Here you find 9 crystals of space group P3m1 with their refractive index, effective electron mass, maximum zone-centre phonon frequency without LO shift and bulk modulus, each calculated with PBE+D3(BJ) in VASP.

| crystal | long-wavelength refractive index | electron mass (mₑ) | max. phonon at Γ, no LO shift (cm⁻¹) | bulk modulus (GPa) |
|---|---|---|---|---|
| YAlO3 | 2.000 | 0.38 | 739.6 | 95.46 |
| ScGaO3 | 2.116 | 0.32 | 709.4 | 90.97 |
| Pb2I3Br | 2.414 | 0.40 | 129.5 | 14.03 |
| Al4SeS3 | 2.486 | 0.51 | 491.9 | 33.90 |
| Be2PI | 2.551 | 0.48 | 687.2 | 40.92 |
| AlGaSeS | 2.595 | 0.54 | 474.3 | 33.10 |
| SiSeS | 2.942 | 0.32 | 515.9 | 44.52 |
| PtSnS4 | 3.292 | 0.55 | 353.3 | 43.96 |
| Mo2SeS3 | 3.644 | 0.58 | 461.4 | 61.22 |

The bulk modulus ranges from 14.03 GPa for Pb2I3Br up to 95.46 GPa for YAlO3. Sort the table by maximum zone-centre phonon frequency without LO shift, and the bulk modulus mostly increases along with it. Be2PI and Mo2SeS3 go against the tendency. The maximum zone-centre phonon frequency without LO shift of Be2PI is higher (687.2 cm⁻¹, compared with 461.4 cm⁻¹), and still its bulk modulus is lower: 40.92 GPa compared with 61.22 GPa.